**Calculated minimum direct gap, elastic constant C12 and Young's modulus of crystals of space group I-42m**

We calculated the minimum direct gap, elastic constant C12 and Young's modulus of 16 crystals of space group I-42m with PBEsol. The calculations were run in Quantum ESPRESSO. The results are in the table.

```
crystal     minimum direct gap (eV)  C12 (GPa)  Young's modulus (GPa)
B4AsP3                         1.25      79.36                    350
InB3P4                         0.53      79.97                    227
CaLi2SiO4                      5.86      48.77                    141
CaLi2GeO4                      4.39      50.97                    121
Al3InP4                        1.60      62.96                    108
Li3VO4                         4.17      48.95                     93
Cu2HgSiS4                      0.47      76.86                     81
MgCu2SiS4                      1.65      77.82                     80
Al4Sb3As                       0.99      43.26                     80
Li3NbO8                        2.48      32.81                     74
Li3BiO4                        1.40      54.76                     66
Li2ZnSnS4                      1.75      46.38                     49
AlCd2AgSe4                     0.70      50.79                     46
Mg2GaAgSe4                     1.33      48.27                     44
Rb3TaO8                        3.40      24.74                     38
Cu2HgI4                        0.56      21.42                     25
```

The Young's modulus and the elastic constant C12 tend to rise together. A crystal with a higher Young's modulus usually has a higher elastic constant C12 too. Compare CaLi2SiO4 with MgCu2SiS4. The Young's modulus is higher for CaLi2SiO4 (141 GPa) than for MgCu2SiS4 (80 GPa). But the elastic constant C12 of CaLi2SiO4 (48.77 GPa) is lower than that of MgCu2SiS4 (77.82 GPa).